Crystals of space group Fd-3m and their calculated volume per atom and elastic constant C44

The table lists the volume per atom and elastic constant C44 of 7 crystals of space group Fd-3m, calculated with PET-OMat-S in UPET.

```json
[
  {"crystal": "Ti2C", "volume per atom (Å³)": 13.4, "C44 (GPa)": 116},
  {"crystal": "Rh", "volume per atom (Å³)": 15.0, "C44 (GPa)": 82},
  {"crystal": "CsAlO2", "volume per atom (Å³)": 17.3, "C44 (GPa)": 74},
  {"crystal": "RbAlO2", "volume per atom (Å³)": 16.7, "C44 (GPa)": 73},
  {"crystal": "Mg2Re2O7", "volume per atom (Å³)": 11.8, "C44 (GPa)": 70},
  {"crystal": "AlH3", "volume per atom (Å³)": 11.7, "C44 (GPa)": 36},
  {"crystal": "Ru3O4", "volume per atom (Å³)": 11.5, "C44 (GPa)": 1}
]
```

In general, the volume per atom is larger where the elastic constant C44 is higher, although the trend is not strict. Ti2C and CsAlO2 run against this tendency. The elastic constant C44 of Ti2C is higher (116 GPa against 74 GPa), yet its volume per atom is smaller (13.4 Å³ against 17.3 Å³). Of all entries, the elastic constant C44 is highest for Ti2C, at 116 GPa, and lowest for Ru3O4, at 1 GPa.